This table gives mean nearest-neighbour distance and minimum direct gap for 14 films with (010) faces that contain oxygen. They were computed in GPAW 26.7.0 at the PBEsol level.

| crystal | crystal structure | film | mean nearest-neighbour distance (Å) | minimum direct gap (eV) |
|---|---|---|---|---|
| PtGeO3(010) | Cc | 5.9 Å | 1.8686 | 0.456 |
| ZrSiGe2O8(010) | Cmmm | 9.6 Å | 1.8313 | 1.692 |
| NaNO2(010) | Imm2 | 13.6 Å | 1.5446 | 2.003 |
| Na2SO4(010) | Fddd | 9.8 Å | 1.7286 | 4.496 |
| ZrHfO4(010) | Pc | 5.0 Å | 1.9968 | 3.511 |
| Ge2PNO(010) | Cc | 6.2 Å | 1.9126 | 1.301 |
| Ba2LaNbO6(010) | C2/m | 9.1 Å | 2.1483 | 2.107 |
| BaSeO3(010) | P2_1/m | 8.5 Å | 1.8995 | 3.507 |
| PbCO3(010) | Pnma | 5.2 Å | 1.5005 | 3.844 |
| ZrO2(010) | P2_1/c | 10.4 Å | 2.0270 | 2.086 |
| Bi4PClO4(010) | C2/m | 7.7 Å | 2.2720 | 1.006 |
| TiSiO4(010) | Cmmm | 6.3 Å | 1.7906 | 1.456 |
| Ca2SnO4(010) | Pbam | 9.7 Å | 2.1216 | 2.780 |
| TiSiN2O(010) | Cc | 5.8 Å | 1.6949 | 1.969 |

Na2SO4(010) has the largest minimum direct gap, 4.496 eV, while PtGeO3(010) has the smallest, 0.456 eV. No clear connection between the minimum direct gap and the mean nearest-neighbour distance appears in these data. Averaged over the 3 crystals that contain germanium, the minimum direct gap is 1.150 eV. For the rest it is 2.615 eV.